**Crystals of space group I-4: calculated band gaps**

For 8 crystals of space group I-4, the band gaps were calculated with HLE17, using VASP. The results are given in the table below. The structures entering these calculations were taken from an earlier relaxation with r2SCAN. The mean atomic masses are obtained from the formulas, not from the calculations.

| crystal | mean atomic mass (u) | band gap (eV) |
|---|---|---|
| Li2GaInS4 | 41 | 3.35 |
| GeSnS4 | 53 | 2.56 |
| Al2CuAuS4 | 55 | 2.27 |
| GaInAg2S4 | 66 | 1.71 |
| Ga2CuAuS4 | 66 | 1.25 |
| ZnCuAgSnS4 | 60 | 0.70 |
| In2CuAuS4 | 77 | 0.59 |
| CdCuGe2P4 | 56 | 0.00 |

The band gap ranges from 0.00 eV for CdCuGe2P4 to 3.35 eV for Li2GaInS4. The table shows a tendency for the mean atomic mass to be lower in crystals whose band gap is larger. The tendency does not hold for every pair. For GaInAg2S4, the band gap is larger than for CdCuGe2P4 (1.71 eV and 0.00 eV), but the mean atomic mass is higher (66 u and 56 u). For Al2CuAuS4 2.27 eV, Ga2CuAuS4 1.25 eV, In2CuAuS4 0.59 eV, where one element is replaced by the next one down its group, the band gap decreases at each step. Among the crystals listed, 5 contain copper. Their mean band gap is 0.96 eV, compared with 2.54 eV for the rest.